### Calculated mean nearest-neighbour distance and surface energy across films with (100) faces

The values of mean nearest-neighbour distance and surface energy in the table come from SevenNet-0 calculations in SevenNet 0.13.0 on 8 films with (100) faces.

<table>
<tr><th>crystal</th><th>crystal structure</th><th>film</th><th>mean nearest-neighbour distance (Å)</th><th>surface energy (J/m²)</th></tr>
<tr><td>TiVO4(100)</td><td>P-42_1m</td><td>6.9 Å</td><td>1.8642</td><td>0.595</td></tr>
<tr><td>GaAlN2(100)</td><td>P-4m2</td><td>11.0 Å</td><td>1.8947</td><td>1.917</td></tr>
<tr><td>GaInO3(100)</td><td>C2/m</td><td>6.3 Å</td><td>1.9344</td><td>0.360</td></tr>
<tr><td>SnO2(100)</td><td>rutile</td><td>4.8 Å</td><td>2.0328</td><td>1.035</td></tr>
<tr><td>Sc5AlN6(100)</td><td>C2/m</td><td>9.4 Å</td><td>2.0799</td><td>2.194</td></tr>
<tr><td>NiSi(100)</td><td>Pnma</td><td>12.8 Å</td><td>2.2970</td><td>1.677</td></tr>
<tr><td>FeCo3(100)</td><td>P2/m</td><td>8.4 Å</td><td>2.4394</td><td>2.361</td></tr>
<tr><td>FeNi3(100)</td><td>I4/mmm</td><td>7.0 Å</td><td>2.4562</td><td>1.967</td></tr>
</table>

The table places FeCo3(100) at the top in surface energy, with 2.361 J/m², and GaInO3(100) at the bottom, with 0.360 J/m². Crystals with a larger mean nearest-neighbour distance mostly have a higher surface energy as well. An exception is SnO2(100), whose mean nearest-neighbour distance of 2.0328 Å is larger than that of GaAlN2(100) (1.8947 Å), while its surface energy, 1.035 J/m², is lower than that of GaAlN2(100), 1.917 J/m². The mean surface energy reaches 0.663 J/m² among the 3 crystals that contain oxygen and 2.023 J/m² among the rest.